## Calculated defect formation energy, maximum shift of a host atom and density of states near the Fermi level of hydrogen interstitials

All the values in the table below come from calculations, not measurements: PBEsol in VASP 6.6.1 was used to work out the defect formation energy, maximum shift of a host atom and density of states near the Fermi level of 11 hydrogen interstitials.

| crystal | crystal structure | defect | defect formation energy (eV) | max. shift of a host atom (Å) | DOS within 0.4 eV of the Fermi level (states/eV per atom) |
|---|---|---|---|---|---|
| TiN | rock salt | H interstitial, cell of 33 atoms | 2.28 | 0.11 | 0.394 |
| TaN | NiAs type | H interstitial, cell of 37 atoms | 1.33 | 0.07 | 0.258 |
| Si4GeSn3 | P-43m | H interstitial, cell of 33 atoms | 1.22 | 0.49 | 0.157 |
| Al5Ni3 | P4/mmm | H interstitial, cell of 33 atoms | 0.72 | 0.30 | 0.332 |
| Al | hcp | H interstitial, cell of 37 atoms | 0.56 | 0.05 | 0.404 |
| HfCo2Si2 | I4/mmm | H interstitial, cell of 26 atoms | 0.50 | 0.07 | 0.532 |
| Ti3TaAl8 | Cm | H interstitial, cell of 25 atoms | 0.10 | 0.07 | 0.434 |
| Co | fcc | H interstitial, cell of 28 atoms | -0.06 | 0.04 | 1.104 |
| Y3Si2I | P-3m1 | H interstitial, cell of 25 atoms | -0.36 | 0.17 | 0.303 |
| Ti2N | P4_2/mnm | H interstitial, cell of 25 atoms | -0.65 | 0.02 | 0.474 |
| HfWO5 | Pm | H interstitial, −1% biaxial strain in the (001) plane, cell of 29 atoms | -1.50 | 0.30 | 0.044 |

The density of states near the Fermi level ranges from 0.044 states/eV per atom for the H interstitial in HfWO5 up to 1.104 states/eV per atom for the H interstitial in Co. The maximum shift of a host atom and the density of states near the Fermi level tend to move in opposite directions in this table, although not without exception. Not every pair follows this. The density of states near the Fermi level of the H interstitial in TiN (0.394 states/eV per atom) is higher than that of the H interstitial in TaN (0.258 states/eV per atom), even though the H interstitial in TiN has a larger maximum shift of a host atom, 0.11 Å against 0.07 Å. Each defect is neutral, and its energy is given for atoms exchanged with the pure elements.